### Films with (110) faces: computed work function and density of states near the Fermi level

The following table holds the work function and density of states near the Fermi level of 11 films with (110) faces. All values come from calculations with PBE in GPAW 26.7.0 with local orbitals.

<table>
<tr><th>crystal</th><th>crystal structure</th><th>film</th><th>work function (eV)</th><th>DOS within 0.2 eV of the Fermi level (states/eV per atom)</th></tr>
<tr><td>TaAlRu2(110)</td><td>–</td><td>8 Å, Ta at the surface</td><td>4.94</td><td>0.78</td></tr>
<tr><td>Al2CoCu(110)</td><td>Cmme</td><td>6.4 Å</td><td>4.61</td><td>0.65</td></tr>
<tr><td>TiMoSi4(110)</td><td>F222</td><td>8.2 Å</td><td>4.24</td><td>0.51</td></tr>
<tr><td>TiVSi4(110)</td><td>F222</td><td>6.1 Å</td><td>4.21</td><td>0.85</td></tr>
<tr><td>WMo3(110)</td><td>Cmme</td><td>6.5 Å</td><td>4.18</td><td>1.07</td></tr>
<tr><td>Sc3Cd2Ag5(110)</td><td>–</td><td>12 Å, Cd at the surface</td><td>3.98</td><td>0.71</td></tr>
<tr><td>W2Mo(110)</td><td>C2/m</td><td>9.0 Å</td><td>3.96</td><td>0.82</td></tr>
<tr><td>Mg2Sc3Ag5(110)</td><td>–</td><td>12 Å, Mg at the surface</td><td>3.77</td><td>0.78</td></tr>
<tr><td>ScAg(110)</td><td>–</td><td>12 Å, Sc at the surface</td><td>3.61</td><td>1.04</td></tr>
<tr><td>HfNbC2(110)</td><td>P4/mmm</td><td>6.9 Å</td><td>3.41</td><td>0.26</td></tr>
<tr><td>Zr2TiN3(110)</td><td>I4/mmm</td><td>4.5 Å</td><td>2.41</td><td>0.49</td></tr>
</table>

Among the crystals, TaAlRu2(110) reaches the largest work function with 4.94 eV, while Zr2TiN3(110) shows the smallest work function with 2.41 eV. The density of states near the Fermi level does not follow the work function in any clear way across these crystals. The work function barely separates TiMoSi4(110) (4.24 eV) from TiVSi4(110) (4.21 eV), while the density of states near the Fermi level does: 0.51 states/eV per atom against 0.85 states/eV per atom.